This table gathers minimum direct gap and volume per atom for 12 crystals of space group R3m. All of them came from PBE+D3(BJ) calculations run in Quantum ESPRESSO.

```
crystal      minimum direct gap (eV)  volume per atom (Å³)
NaAsNF                           2.1                  13.0
AlBiO3                           2.9                  11.2
GaSe                             0.8                  24.3
CuI                              1.3                  26.5
RbO3F                            2.3                  20.2
BiSb3Te4Se2                      0.2                  30.0
Al2O3                            4.1                   9.2
CuBiAsCl                         0.7                  26.6
Ga4Se3S                          0.9                  23.6
InSbSe3                          0.5                  25.7
Al4SbAs3                         0.8                  24.3
KS3Cl                            1.5                  28.1
```

At one end of the range was BiSb3Te4Se2, with a volume per atom of 30.0 Å³. At the other was Al2O3, with 9.2 Å³. Where the minimum direct gap was larger, the volume per atom was usually smaller.

Not every pair followed this tendency. KS3Cl had the larger minimum direct gap (1.5 eV against 0.8 eV for GaSe), yet its volume per atom was larger: 28.1 Å³ against 24.3 Å³. Averaged over the 3 crystals that contain oxygen, the volume per atom came to 13.5 Å³. For the others it was 24.7 Å³.